Properties of crystals that contain indium: minimum direct gaps

This table contains minimum direct gaps of 18 crystals that contain indium, computed at the G0W0@PBE level with VASP. All structures had previously been relaxed using PBEsol. Values of mean atomic mass are taken from the formula and were not calculated.

```
crystal	mean atomic mass (u)	minimum direct gap (eV)
InF3 (R-3c)	42.95	7.470
Al2InP3 (I-4m2)	43.62	2.511
Sc3InN4 (P4/mmm)	38.21	1.267
Al5InP6 (Pmm2)	36.30	2.057
Y2GaInN4 (P2/m)	52.30	2.544
Sc5InN6 (P4/mmm)	35.30	1.082
AlIn3P4 (P-43m)	61.92	1.849
InI (Cmcm)	120.86	1.611
LaYIn2O6 (P3m1)	55.35	2.614
YInN2 (P-4m2)	57.94	2.192
AlInO3 (R3m)	37.96	4.225
ScInO3 (P3m1)	41.55	3.384
AlIn2N3 (I-4m2)	49.77	1.119
AlGaInN3 (P2_1)	42.26	2.638
In3BP4 (P-43m)	59.90	1.389
AlInCO (P6_3mc)	42.45	1.071
Al3InSb4 (P-43m)	85.35	1.417
InAlN2 (I-42d)	42.45	2.389
```

No clear relation between the mean atomic mass and the minimum direct gap is seen in this table. At the top of the range in minimum direct gap stands InF3 with 7.470 eV. At the bottom stands AlInCO with 1.071 eV. For InF3 and AlGaInN3, the values of mean atomic mass lie close together (42.95 u, 42.26 u), whereas those of minimum direct gap do not (7.470 eV, 2.638 eV).